Calculated surface energy and minimum direct gap of films that contain selenium

The table contains 10 films that contain selenium. For each crystal it shows the surface energy and minimum direct gap, calculated with PBEsol in the unnamed code.

```
crystal            crystal structure    film  surface energy (J/m²)  minimum direct gap (eV)
InCdAgSe3(010)                    Cm   6.4 Å                    0.4                      1.1
Cd2SeS(110)                    I-42d   8.4 Å                    0.4                      1.5
Ge4Sn2Te3Se3(010)                 Cm   6.3 Å                    0.4                      0.8
GeSnTeSe(11-20)                  R3m   6.3 Å                    0.4                      0.6
Zn2Cd2SeS3(11-20)                R3m   6.0 Å                    0.4                      1.9
MgZn4Se4S(11-20)                 R3m   6.0 Å                    0.5                      2.2
Mg2CdSeS2(100)                Cmc2_1   6.2 Å                    0.6                      2.7
GaInAg2Se4(100)                  I-4   6.0 Å                    0.6                      0.7
BaAgSeF(100)                  P4/nmm   6.5 Å                    0.6                      1.1
Zn4TeSe2S(100)                 I-42m  14.2 Å                    0.9                      0.8
```

Mg2CdSeS2(100) has the largest minimum direct gap, 2.7 eV. GeSnTeSe(11-20) has the smallest, 0.6 eV. There is no clear trend linking the surface energy to the minimum direct gap in this set of crystals. The mean minimum direct gap is 1.8 eV for the 5 crystals that contain sulfur and 0.9 eV for the crystals that do not.